### Table of lattice parameter a and effective hole mass for crystals of space group I-4

This table holds calculated lattice parameter a and effective hole mass for 7 crystals of space group I-4. The method was optB88-vdW, run in CP2K. Mean atomic mass depends only on the formula. It is not a result of the calculations.

```
crystal	a (Å)	mean atomic mass (u)	hole mass (mₑ)
LaLuNb2S8	6.3228	63.01	0.88
K2GaInS4	7.1474	48.87	0.73
InPS4	5.6581	45.67	0.84
Na2GaInS4	6.4965	44.85	0.64
Zn2SiGeP4	5.4822	44.42	0.27
YPS4	6.2537	41.35	0.67
Li2GaInS4	5.6496	40.83	0.66
```

LaLuNb2S8 has the largest effective hole mass in the table, at 0.88 mₑ. Zn2SiGeP4 has the smallest, at 0.27 mₑ. The mean atomic mass tends to follow the effective hole mass. It is mostly higher where the effective hole mass is larger. YPS4 is an exception. Its effective hole mass is larger than that of Na2GaInS4, 0.67 mₑ against 0.64 mₑ. Yet its mean atomic mass is lower, 41.35 u against 44.85 u. The tendency fails for Li2GaInS4 and Zn2SiGeP4 too. With 0.66 mₑ against 0.27 mₑ, Li2GaInS4 has the larger effective hole mass. Its mean atomic mass, 40.83 u, is lower than the 44.42 u found for Zn2SiGeP4. Going down a group changes one element in Li2GaInS4 0.66 mₑ, Na2GaInS4 0.64 mₑ, K2GaInS4 0.73 mₑ. The effective hole mass changes direction along the way.